**Point defects in crystals that contain aluminium compared by distance to the site's neighbours and change in volume per atom**

Listed are 6 point defects in crystals that contain aluminium together with their distance to the site's neighbours and change in volume per atom. The values were calculated in VASP 6.6.1 with PBE.

```
crystal      crystal structure                                                               defect  mean distance to neighbours (Å)  change in volume (%)
Al5CuW2                   Cmmm  Ni-doped, +1.6% biaxial strain in the (110) plane, cell of 32 atoms                           2.7203                 -0.20
AlGa4In2Sb7                R3m                                                             14.3% Se                           2.6913                 -0.91
Al3Pd2                   P-3m1                                           Ni-doped, cell of 30 atoms                           2.6442                 -1.15
Li9Al4                    C2/m                                           Si-doped, cell of 26 atoms                           2.9032                 -2.20
AlGaSbAs                  P3m1                                           Si-doped, cell of 36 atoms                           2.5144                 -0.03
AlGa4B3N8                 Pmm2                                           Ge-doped, cell of 32 atoms                           1.8686                  0.44
```

The largest change in volume per atom in the table belongs to Ge-doped AlGa4B3N8 (0.44 %), the smallest to Si-doped Li9Al4 (-2.20 %). Taken as a whole, the data suggest that a larger distance to the site's neighbours is usually accompanied by a smaller change in volume per atom. The tendency does not hold for Ni-doped Al5CuW2 and Ni-doped Al3Pd2. With a distance to the site's neighbours of 2.7203 Å, Ni-doped Al5CuW2 exceeds Ni-doped Al3Pd2 (2.6442 Å) in this respect, but its change in volume per atom of -0.20 % is larger than that of Ni-doped Al3Pd2, which is -1.15 %. For the subset of 3 crystals that contain gallium, the average change in volume per atom amounts to -0.17 %, whereas the other crystals give an average of -1.18 %.